Calculated density, minimum direct gap and volume per atom for 8 crystals that contain rubidium (PBEsol, VASP). The mean atomic mass is not a calculated result but follows from the formula.

| crystal | structure | density (g/cm³) | mean atomic mass (u) | minimum direct gap (eV) | volume per atom (Å³) |
|---|---|---|---|---|---|
| Cs2Rb2Br2O | I4/mmm | 3.654 | 87.5 | 0.34 | 39.77 |
| Rb2PtTe2 | Immm | 6.034 | 124.2 | 1.36 | 34.19 |
| CsRbPb2Cl6 | P4/mmm | 3.983 | 84.5 | 1.83 | 35.25 |
| CsRbAu2O4 | Amm2 | 6.105 | 84.5 | 1.86 | 23.00 |
| RbScTi2O6 | I-42m | 4.779 | 32.2 | 1.95 | 11.19 |
| Rb4LiF5 | R-3m | 3.868 | 44.4 | 5.67 | 19.05 |
| RbNaF2 | R-3m | 3.603 | 36.6 | 5.70 | 16.88 |
| Rb2KAlF6 | Fm-3m | 3.596 | 35.1 | 6.62 | 16.21 |

The largest minimum direct gap in the table is that of Rb2KAlF6 (6.62 eV), the smallest that of Cs2Rb2Br2O (0.34 eV). Most crystals with a larger minimum direct gap have a smaller volume per atom, but the trend is not strict. RbNaF2 goes against this: its minimum direct gap is larger than that of RbScTi2O6 (5.70 eV against 1.95 eV), yet its volume per atom of 16.88 Å³ is larger than the 11.19 Å³ of RbScTi2O6. CsRbPb2Cl6 and CsRbAu2O4 have nearly the same minimum direct gap (1.83 eV and 1.86 eV) but clearly different volumes per atom (35.25 Å³ and 23.00 Å³). Taking only the 3 crystals that contain fluorine gives a mean minimum direct gap of 6.00 eV. All other entries give 1.47 eV.